Computed density of states near the Fermi level and work function of films with (10-10) faces

This table lists the density of states near the Fermi level and work function of 16 films with (10-10) faces. All values were calculated with PBEsol in CP2K. The crystal structures were relaxed beforehand with a different method, PBE.

| crystal | crystal structure | film | DOS within 0.2 eV of the Fermi level (states/eV per atom) | work function (eV) |
|---|---|---|---|---|
| LaY(10-10) | NiAs type | 9.6 Å | 1.87 | 3.28 |
| Fe2Ni(10-10) | P-3m1 | 3.5 Å | 1.23 | 3.88 |
| RuRe(10-10) | P-3m1 | 4.8 Å | 1.21 | 4.98 |
| Ti2CN(10-10) | R-3m | 4.4 Å | 0.76 | 4.29 |
| Al3Ni2(10-10) | P-3m1 | 3.5 Å | 0.69 | 4.35 |
| Nb2C(10-10) | CdI2 type | 10.8 Å | 0.69 | 3.23 |
| AgPt(10-10) | R-3m | 6.5 Å | 0.64 | 5.17 |
| ZnPtSn2(10-10) | P-3m1 | 7.6 Å | 0.61 | 4.25 |
| TiMoN2(10-10) | P-3m1 | 7.4 Å | 0.58 | 4.45 |
| PtBi2(10-10) | P31m | 17.3 Å | 0.54 | 4.23 |
| Ti3CN2(10-10) | P-3m1 | 5.2 Å | 0.50 | 3.88 |
| NbN(10-10) | NiAs type | 7.7 Å | 0.47 | 3.72 |
| Co2NiSi6(10-10) | P-3m1 | 13.2 Å | 0.38 | 4.90 |
| In6Sb5P(10-10) | P-3m1 | 7.3 Å | 0.36 | 4.13 |
| CuAuSb2(10-10) | P-3m1 | 15.1 Å | 0.33 | 4.45 |
| LiAg(10-10) | R-3m | 6.8 Å | 0.33 | 3.40 |

Fe2Ni(10-10) (1.23 states/eV per atom) and RuRe(10-10) (1.21 states/eV per atom) are nearly level in the density of states near the Fermi level. In the work function they are clearly apart, at 3.88 eV and 4.98 eV. The density of states near the Fermi level and the work function do not follow each other in any clear way in this set.